This memo covers 6 crystals of four elements. For each one the table gives minimum optical phonon frequency, formation energy, mean nearest-neighbour distance and Poisson's ratio, as calculated with PET-MAD-S 1.6 in UPET 0.3.1.

| crystal | min. optical phonon at Γ (cm⁻¹) | formation energy (eV/atom) | mean nearest-neighbour distance (Å) | Poisson's ratio |
|---|---|---|---|---|
| Zn5Hg3SeS7 (P3m1) | 16.8 | −0.68 | 2.3837 | 0.340 |
| MgCd2Te2Se (P3m1) | 27.4 | −0.83 | 2.7345 | 0.339 |
| LiMg2GaS4 (I-42m) | 124.3 | −1.44 | 2.3491 | 0.319 |
| In7Sb2As4P (R3m) | 22.7 | −0.31 | 2.6467 | 0.303 |
| AlGa3In4N8 (P-4) | 105.3 | −0.47 | 1.9930 | 0.290 |
| Cs2GeSnBr6 (P4/mmm) | −116.1 | −1.41 | 3.0318 | 0.280 |

The mean nearest-neighbour distance is largest for Cs2GeSnBr6, at 3.0318 Å, and smallest for AlGa3In4N8, at 1.9930 Å. Sorting by minimum optical phonon frequency mostly sorts by mean nearest-neighbour distance in reverse: crystals with a higher minimum optical phonon frequency generally show a smaller mean nearest-neighbour distance. The trend breaks for MgCd2Te2Se and Zn5Hg3SeS7. With 27.4 cm⁻¹ against 16.8 cm⁻¹, the minimum optical phonon frequency of MgCd2Te2Se is higher, while its mean nearest-neighbour distance of 2.7345 Å is larger than the 2.3837 Å of Zn5Hg3SeS7. If a frequency in the table is negative, it is really an imaginary frequency, and the structure it belongs to is not stable in this form.